# Work function and density of states near the Fermi level, computed for films with (110) faces

This table covers 13 films with (110) faces. Their work function and density of states near the Fermi level were calculated with PBEsol using VASP 6.6.1. Structural relaxation preceded these calculations and was done with PBE.

| crystal | crystal structure | film | work function (eV) | DOS within 0.2 eV of the Fermi level (states/eV per atom) |
|---|---|---|---|---|
| RuMo(110) | CsCl type | 6.6 Å | 4.741 | 1.57 |
| HfPdBi(110) | I4mm | 7.2 Å | 3.999 | 0.97 |
| NiPdSi(110) | half-Heusler | 7.8 Å | 4.872 | 0.62 |
| HfTiSi2Ge2(110) | F222 | 4.4 Å | 4.558 | 0.62 |
| MgIn(110) | P4/mmm | 6.9 Å | 3.907 | 0.61 |
| GaCo(110) | CsCl type | 12.2 Å | 4.941 | 0.60 |
| AlCo(110) | CsCl type | 12.1 Å | 4.950 | 0.54 |
| ZrN(110) | rock salt | 8.1 Å | 2.947 | 0.53 |
| AlNi(110) | CsCl type | 14.3 Å | 4.843 | 0.51 |
| LiAl2Ni(110) | Heusler | 4.2 Å | 3.839 | 0.38 |
| Al2NiCu(110) | P4/mmm | 4.1 Å | 4.767 | 0.37 |
| AlRh(110) | CsCl type | 10.6 Å | 4.959 | 0.36 |
| LiInO(110) | P4/mmm | 6.4 Å | 3.907 | 0.18 |

Sorting the table by density of states near the Fermi level does not bring the work functions into any clear order. Close in density of states near the Fermi level at 0.61 states/eV per atom and 0.60 states/eV per atom, MgIn(110) and GaCo(110) stand well apart in work function, at 3.907 eV and 4.941 eV. AlRh(110) shows the largest work function in the table (4.959 eV), while ZrN(110) shows the smallest (2.947 eV).